**Calculated values of band gaps for crystals of three elements**

Calculations with evGW0@r2SCAN in VASP 6.6.1 yield the band gaps for 13 crystals of three elements. These values make up the table. The structures used here come from an earlier relaxation with PBEsol. The formula alone fixes the mean atomic mass listed in the table.

| crystal | structure | mean atomic mass (u) | band gap (eV) |
|---|---|---|---|
| SiC2N4 | Pn-3m | 15.45 | 6.3 |
| AlBN2 | P3m1 | 16.45 | 6.0 |
| Si5GeN8 | I-4 | 23.22 | 5.8 |
| Li4SnO4 | Cmcm | 23.39 | 5.5 |
| Si5SnN8 | I-4 | 26.51 | 5.2 |
| ZrMo2O8 | C2/m | 37.37 | 4.9 |
| Ca2MgS3 | Immm | 33.44 | 4.7 |
| LaSO | Cmce | 62.32 | 3.3 |
| Mg3ZnTe4 | Cm | 81.09 | 3.2 |
| Al2AsP | Pmn2_1 | 39.96 | 2.5 |
| HgPtS2 | P3m1 | 114.95 | 1.5 |
| HgSnS2 | P3m1 | 95.86 | 1.2 |
| ScIn3C3 | P6_3/mmc | 60.78 | 1.0 |

The band gap is largest for SiC2N4 (6.3 eV). It is smallest for ScIn3C3 (1.0 eV). Crystals with a higher mean atomic mass tend to have a smaller band gap. One exception is LaSO. Its mean atomic mass of 62.32 u exceeds the 39.96 u of Al2AsP, but its band gap (3.3 eV) is larger than that of Al2AsP (2.5 eV). The 4 crystals that contain nitrogen have a mean band gap of 5.8 eV. The others average 3.1 eV.